# Densities of states near the Fermi level of crystals of three elements: calculated values

Calculations with AM05 in VASP gave the densities of states near the Fermi level shown below for 14 crystals of three elements. The geometries used here come from an earlier relaxation with PBE. Unlike the other columns, the mean atomic mass is fixed by the formula alone.

```
crystal,structure,mean atomic mass (u),DOS within 0.2 eV of the Fermi level (states/eV per atom)
InAu2Sb,P2_1/m,158,0.435
Pt4SiGe,P-6m2,147,0.443
InAu2Sb3,Imm2,146,0.466
Ir4SiGe,P-6m2,145,0.516
LaInSb,I4_1md,125,0.435
Ba3WSe6,Fm-3m,107,0.462
BaPd2As2,C2/m,100,0.476
InNi2Sb,P2_1,88,0.464
NbAlRu2,P4/mmm,81,0.304
Ta2Nb3N5,R-3m,71,0.462
TaNb2C3,P-3m1,67,0.341
HfNbO4,R-3m,56,0.996
VMoN2,P6_3/mmc,44,0.301
TiFeS2,P-3m1,42,0.800
```

The density of states near the Fermi level ranges from 0.301 states/eV per atom for VMoN2 to 0.996 states/eV per atom for HfNbO4. The data give no clear link between the mean atomic mass and the density of states near the Fermi level.